### Calculated mean nearest-neighbour distance and maximum atomic spin moment of crystals of three elements

For 12 crystals of three elements, the table gives the mean nearest-neighbour distance and maximum atomic spin moment. These are calculated values, obtained with PBEsol in Quantum ESPRESSO.

```
crystal	mean nearest-neighbour distance (Å)	max. spin moment of an atom (μB)
RuSi3O8 (Immm)	1.79	0.885
AlCoF5 (Immm)	1.81	2.506
Zn2Co3O8 (P6_3mc)	1.86	0.605
TiAl3N4 (P-43m)	1.91	0.146
LiVF3 (R-3)	1.93	1.876
TiRuO4 (Cmmm)	1.95	0.612
NiAgO2 (P6_3/mmc)	1.97	0.508
NaVO2 (R-3m)	2.11	1.472
KCrO2 (C2/m)	2.16	2.340
Rb2MnF4 (I4/mmm)	2.29	4.094
TaVS4 (Cmmm)	2.34	0.400
Y6Fe3Cu (P-3)	2.73	0.846
```

The maximum atomic spin moment is largest for Rb2MnF4, with 4.094 μB, and smallest for TiAl3N4, with 0.146 μB. In this table there is no clear relation between the mean nearest-neighbour distance and the maximum atomic spin moment.